# Films with (11-20) faces: minimum direct gap and ionisation energy

The table below gives the minimum direct gap and ionisation energy of 17 films with (11-20) faces, calculated with LDA in VASP 6.6.1. These calculations start from structures that had already been relaxed with PBE.

```
crystal            crystal structure              film  minimum direct gap (eV)  ionisation energy (eV)
MgSiO3(11-20)                    R3c             7.3 Å                     3.48                    7.04
LiTaO3(11-20)                    R3c            10.4 Å                     3.33                    7.00
ScAlO3(11-20)                    R3c             5.1 Å                     3.75                    6.79
MgZnO2(11-20)                   P3m1             4.9 Å                     2.13                    6.04
KCaCO3F(11-20)                 P-6m2            10.3 Å                     3.90                    6.02
MgCdTe2(11-20)                   R3m             9.3 Å                     1.73                    5.78
AlN(11-20)                  wurtzite             4.7 Å                     2.00                    5.67
Al2AsP(11-20)                    R3m             9.9 Å                     1.25                    5.66
Al3GaInAs5(11-20)                R3m             6.2 Å                     0.46                    5.42
Mg2AsI(11-20)                    R3m             8.8 Å                     1.30                    5.28
SiGe(11-20)                    P-3m1   5.9 Å, H-capped                     2.10                    5.21
Ga2AsN(11-20)                    R3m             7.3 Å                     0.55                    5.16
GeTe(11-20)                      R3m            16.9 Å                     0.72                    5.02
Si(11-20)                        R-3  11.8 Å, H-capped                     0.76                    4.68
LiBC(11-20)                 P6_3/mmc             5.5 Å                     0.77                    4.45
CaMg2Bi2(11-20)                P-3m1             9.6 Å                     0.60                    4.37
SrMg2N2(11-20)                 P-3m1             7.3 Å                     0.66                    3.64
```

- Among these crystals, KCaCO3F(11-20) has the largest minimum direct gap (3.90 eV) and Al3GaInAs5(11-20) the smallest (0.46 eV).
- On the whole, the minimum direct gap and the ionisation energy rise together: a larger minimum direct gap mostly goes with a higher ionisation energy.
- One exception is LiBC(11-20). Its minimum direct gap of 0.77 eV is larger than the 0.46 eV of Al3GaInAs5(11-20), but its ionisation energy, 4.45 eV, is lower than that of Al3GaInAs5(11-20), 5.42 eV.
- KCaCO3F(11-20) and LiTaO3(11-20) also run against the tendency: KCaCO3F(11-20) has the larger minimum direct gap (3.90 eV against 3.33 eV), yet its ionisation energy is lower (6.02 eV against 7.00 eV).